Calculated band gap, volume per atom and formation energy of crystals of space group I-42m

For 8 crystals of space group I-42m, the table gives the band gap, volume per atom and formation energy as calculated with PBEsol in VASP. We take the mean atomic mass from the formula, not from the calculations.

| crystal | band gap (eV) | volume per atom (Å³) | mean atomic mass (u) | formation energy (eV/atom) |
|---|---|---|---|---|
| Ag3PTe4 | 0.00 | 29.447 | 108.1 | 0.0736 |
| Cu2HgPbTe4 | 0.00 | 30.317 | 130.7 | -0.0687 |
| In4As3P | 0.00 | 27.503 | 89.4 | -0.1953 |
| Cu2HgSnSe4 | 0.00 | 24.222 | 95.3 | -0.2588 |
| ZnIn2Te4 | 0.61 | 32.974 | 115.1 | -0.3162 |
| TiCu4S4 | 1.41 | 16.708 | 47.8 | -0.6511 |
| LiLaSn2O6 | 2.17 | 12.640 | 47.9 | -2.1762 |
| SrTiAl2O6 | 1.38 | 9.854 | 28.5 | -2.9351 |

Most crystals that have a larger band gap show a lower formation energy. One departure is seen for TiCu4S4, whose band gap of 1.41 eV is larger than the 1.38 eV of SrTiAl2O6, while its formation energy of -0.6511 eV/atom is higher than the -2.9351 eV/atom of SrTiAl2O6. Of all crystals in the table, Ag3PTe4 has the highest formation energy (0.0736 eV/atom) and SrTiAl2O6 the lowest (-2.9351 eV/atom).